# Tellurium-doped crystals: maximum atomic spin moment, distance to the site's neighbours, change in volume per atom and maximum gap near the Fermi level

We calculated the maximum atomic spin moment, distance to the site's neighbours, change in volume per atom and maximum gap near the Fermi level of 6 tellurium-doped crystals with PBEsol, using Quantum ESPRESSO, and collected the results in the table.

```
crystal  crystal structure                      defect  max. spin moment of an atom (μB)  mean distance to neighbours (Å)  change in volume (%)  max. gap near the Fermi level (eV)
Cs2IF               P4/mbm  Te-doped, cell of 32 atoms                              0.61                             4.09                 0.339                                 2.0
KBr              CsCl type  Te-doped, cell of 32 atoms                              0.56                             3.49                 1.700                                 3.0
SrBrF               P4/nmm  Te-doped, cell of 24 atoms                              0.51                             3.46                 3.132                                 3.6
PbBrF               P4/nmm  Te-doped, cell of 24 atoms                              0.45                             3.43                 1.533                                 1.6
LiBr             rock salt  Te-doped, cell of 32 atoms                              0.36                             2.83                 1.942                                 3.7
TlCl                  Cmcm  Te-doped, cell of 24 atoms                              0.32                             3.21                 1.004                                 1.6
```

The largest distance to the site's neighbours in the table belongs to Te-doped Cs2IF (4.09 Å), the smallest to Te-doped LiBr (2.83 Å). As a rule, the larger the maximum atomic spin moment, the larger the distance to the site's neighbours, though not without exceptions. Te-doped TlCl and Te-doped LiBr break the rule: Te-doped LiBr has a larger maximum atomic spin moment (0.36 μB against 0.32 μB) and still a smaller distance to the site's neighbours (2.83 Å against 3.21 Å). Averaged over the 3 crystals that contain fluorine, the distance to the site's neighbours is 3.66 Å. The remaining crystals average 3.18 Å.